In this section I turn to 12 crystals of three elements. Their volume per atom, formation energy and density, as listed below, come from calculations with PBEsol that I carried out in VASP. Unlike the other columns, the mean atomic mass requires no calculation of the kind described here, since it is fixed by the formula.

```
crystal            mean atomic mass (u)  volume per atom (Å³)  formation energy (eV/atom)  density (g/cm³)
CrMo7N8 (Pmm2)                    52.23                 9.588                     −0.6302              9.0
ScInO3 (Cc)                       41.55                11.804                     −2.5586              5.8
MnFeGe (P6_3/mmc)                 61.14                12.162                     −0.0719              8.3
MnAgO2 (Cmcm)                     48.70                12.204                     −1.1320              6.6
Na4IrO4 (I4/m)                    38.69                13.118                     −1.2450              4.9
LiAu2F6 (P321)                    57.21                14.187                     −1.2784              6.7
Pd5Pt3Si4 (P3m1)                 102.47                14.889                     −0.6500             11.4
TaNi2Pb (Heusler)                126.38                14.895                      0.1164             14.1
In4As3N (Pm-3m)                   87.26                20.446                      0.2649              7.1
HfMoS5 (Pmn2_1)                   62.11                25.208                     −0.6044              4.1
CaCdSn2 (Amm2)                    97.48                27.281                     −0.2841              5.9
Li2GeTe3 (Imm2)                   78.22                29.466                     −0.4556              4.4
```

The largest volume per atom in the table belongs to Li2GeTe3 and the smallest to CrMo7N8. Looking down the table, I see that the crystals with a higher mean atomic mass mostly show a larger volume per atom too.

Consider TaNi2Pb and Li2GeTe3. The mean atomic mass is 126.38 u for TaNi2Pb and 78.22 u for Li2GeTe3, so TaNi2Pb has the higher mean atomic mass. Its volume per atom, however, is smaller: 14.895 Å³, as against 29.466 Å³. CrMo7N8 and Na4IrO4 also run against the tendency: the mean atomic mass is 52.23 u for CrMo7N8 and 38.69 u for Na4IrO4, yet the volume per atom is 9.588 Å³ for CrMo7N8 and 13.118 Å³ for Na4IrO4, so the volume per atom of CrMo7N8 is smaller. The mean volume per atom is 12.375 Å³ for the 3 crystals that contain oxygen and 18.680 Å³ for all the others. The mean atomic mass hardly distinguishes MnFeGe from HfMoS5, being 61.14 u and 62.11 u respectively. Their volume per atom does: 12.162 Å³ for MnFeGe, 25.208 Å³ for HfMoS5.